**Maximum atomic spin moment, change in volume per atom and maximum gap near the Fermi level of point defects in crystals that contain sulfur**

The maximum atomic spin moment, change in volume per atom and maximum gap near the Fermi level of 9 point defects in crystals that contain sulfur were calculated with PBEsol in the unnamed plane-wave code and are listed below.

```
crystal	crystal structure	defect	max. spin moment of an atom (μB)	change in volume (%)	max. gap near the Fermi level (eV)
La3SO3	R-3	Sb-doped, cell of 28 atoms	0.025	3.435	0.54
Li3BiS3	R3c	25% Pb	0.101	0.063	2.15
AgCSN	C2/c	Sb-doped, cell of 32 atoms	0.102	2.682	1.73
SiSnSe2S2	C2	Bi-doped, +3% biaxial strain in the (001) plane, cell of 30 atoms	0.148	1.858	0.95
Ga2SeS2	I4_1md	Sn-doped, cell of 30 atoms	0.208	1.804	0.91
BaAl2Se2S2	Cccm	25% As	0.368	-0.021	2.42
CuCSN	R3m	Al-doped, cell of 52 atoms	0.390	0.989	1.03
ZnS	wurtzite	Ti-doped, cell of 36 atoms	1.353	0.915	2.12
NaCrS2	R-3m	I-doped, cell of 28 atoms	2.809	3.765	0.82
```

Range of the maximum atomic spin moment: from 0.025 μB for Sb-doped La3SO3 to 2.809 μB for I-doped NaCrS2. In this table, maximum atomic spin moment and maximum gap near the Fermi level show no clear relation.